## Debye temperature and formation energy in a set of crystals of four elements

The Debye temperature and formation energy tabulated here were calculated for 10 crystals of four elements. The calculations used PET-OMAD-S and were run in UPET.

```
crystal                elastic Debye temperature (K)  formation energy (eV/atom)
AlGaIn2Sb4 (Cm)                               222.48                     -0.0809
MgSiSbAs (I2_12_12_1)                         259.76                     -0.1346
Mg4Ag4Bi3Sb (P-43m)                           163.27                     -0.1736
TaNbSbAs (Imm2)                               332.04                     -0.3790
TaVMoC2 (R3m)                                 482.43                     -0.4672
BeAg2SiS4 (P1)                                293.28                     -0.5421
La2ZnAgSb4 (P-4m2)                            211.13                     -0.7083
ZrHf3Al2C2 (P3m1)                             407.96                     -0.7264
TaNb3C2N2 (I4/mmm)                            598.31                     -0.9096
Sc8AlInN10 (P2/m)                             799.65                     -1.7639
```

Crystals with a higher Debye temperature tend, on the whole, to have a lower formation energy. An exception is TaNbSbAs compared with La2ZnAgSb4: although the Debye temperature of TaNbSbAs is higher (332.04 K against 211.13 K), its formation energy is higher (-0.3790 eV/atom against -0.7083 eV/atom). Averaged over the 5 crystals that contain antimony, the Debye temperature is 237.74 K. For the remaining crystals the average is 516.33 K.